The table holds calculated maximum atomic spin moment and gap between filled and empty levels. It covers 8 point defects in crystals that contain yttrium. The calculations used LDA in CP2K. Structures: relaxed first with PBE, a separate method.

| crystal | crystal structure | defect | max. spin moment of an atom (μB) | gap between filled and empty levels (eV) |
|---|---|---|---|---|
| LaYAl2O6 | Imm2 | Cd-doped, cell of 40 atoms | 0.12 | 0.00 |
| Y3In2N5 | R-3m | Pb-doped, cell of 30 atoms | 0.23 | 0.00 |
| Y2O3 | R-3c | Hg-doped, cell of 30 atoms | 0.15 | 0.00 |
| YAlO3 | R32 | Y vacancy, cell of 39 atoms | 0.44 | 0.02 |
| Y2GaInN4 | P-42m | In vacancy, cell of 31 atoms | 0.60 | 0.02 |
| YAlIn2N4 | P3m1 | In vacancy (site 2 of 2), +1.5% biaxial strain in the (0001) plane, cell of 31 atoms | 0.74 | 0.11 |
| YSc2Al2InN6 | P1 | 8.33% C | 0.56 | 0.22 |
| YGa9In2N12 | P1 | Ga vacancy (site 4 of 9), cell of 23 atoms | 0.75 | 0.25 |

The maximum atomic spin moment and the gap between filled and empty levels tend to rise together. A larger maximum atomic spin moment usually comes with a larger gap between filled and empty levels. Compare the In vacancy in Y2GaInN4 and YSc2Al2InN6 with 8.33% C. The maximum atomic spin moment of the In vacancy in Y2GaInN4 is larger: 0.60 μB against 0.56 μB. But its gap between filled and empty levels is smaller: 0.02 eV against 0.22 eV.